Lattice parameter a and density of states near the Fermi level of crystals of space group P4/nmm that contain nitrogen

Values of lattice parameter a and density of states near the Fermi level for 7 crystals of space group P4/nmm that contain nitrogen are given below. They were calculated with VASP at the PBE level. Mean atomic masses are given from the formula and are not calculation results.

```
crystal	a (Å)	mean atomic mass (u)	DOS within 0.2 eV of the Fermi level (states/eV per atom)
VAlN	2.8699	30.6	0.6
AlWN	2.8316	74.9	0.3
CaNiBN	3.5327	30.9	0.2
AlNiBN	3.4350	27.6	0.2
TaMoN	3.0941	97.0	0.3
NbAlN	2.9674	44.6	0.4
TaAlN	2.9488	74.0	0.4
```

A higher density of states near the Fermi level tends to go with a smaller lattice parameter a. This is a tendency, not a strict rule. Compare NbAlN with AlWN. The density of states near the Fermi level is 0.4 states/eV per atom for NbAlN and 0.3 states/eV per atom for AlWN. The lattice parameter a is 2.9674 Å for NbAlN and 2.8316 Å for AlWN, so NbAlN has the larger lattice parameter a despite its higher density of states near the Fermi level.